Below you'll find density of states near the Fermi level, change in volume per atom and substitution energy for 9 titanium-doped crystals. These are calculated values (PBEsol, run in the unnamed plane-wave code).

| crystal | crystal structure | defect | DOS within 0.4 eV of the Fermi level (states/eV per atom) | change in volume (%) | substitution energy (eV) |
|---|---|---|---|---|---|
| Y4ScAs5 | I4/m | Ti-doped, cell of 40 atoms | 0.176 | −0.861 | 1.38 |
| ZrHf2CN2 | I4/mmm | Ti-doped, cell of 30 atoms | 0.234 | −1.389 | 0.12 |
| ZrHfSbAs | P6_3mc | Ti-doped, cell of 32 atoms | 0.309 | −0.818 | 0.64 |
| Al2WMo5 | P-4m2 | Ti-doped, cell of 32 atoms | 0.423 | 0.090 | −0.62 |
| WN | WC type | Ti-doped, cell of 36 atoms | 0.481 | −0.493 | −4.23 |
| Zr5Ge3 | P6_3/mcm | Ti-doped, cell of 32 atoms | 0.561 | −0.722 | 0.61 |
| ScNi2 | cubic Laves | Ti-doped, cell of 24 atoms | 0.852 | −1.052 | 0.57 |
| VPt3 | Cu3Au type | Ti-doped, cell of 32 atoms | 0.985 | 0.322 | −1.59 |
| MnNi3 | Cu3Au type | Ti-doped, cell of 32 atoms | 1.061 | 0.701 | −1.56 |

Going up in change in volume per atom, the density of states near the Fermi level mostly goes up as well: a larger change in volume per atom tends to come with a higher density of states near the Fermi level. A case that breaks the pattern is Ti-doped Al2WMo5. Its change in volume per atom is larger than that of Ti-doped ScNi2 (0.090 % vs. −1.052 %), and still its density of states near the Fermi level is lower, 0.423 states/eV per atom against 0.852 states/eV per atom for Ti-doped ScNi2.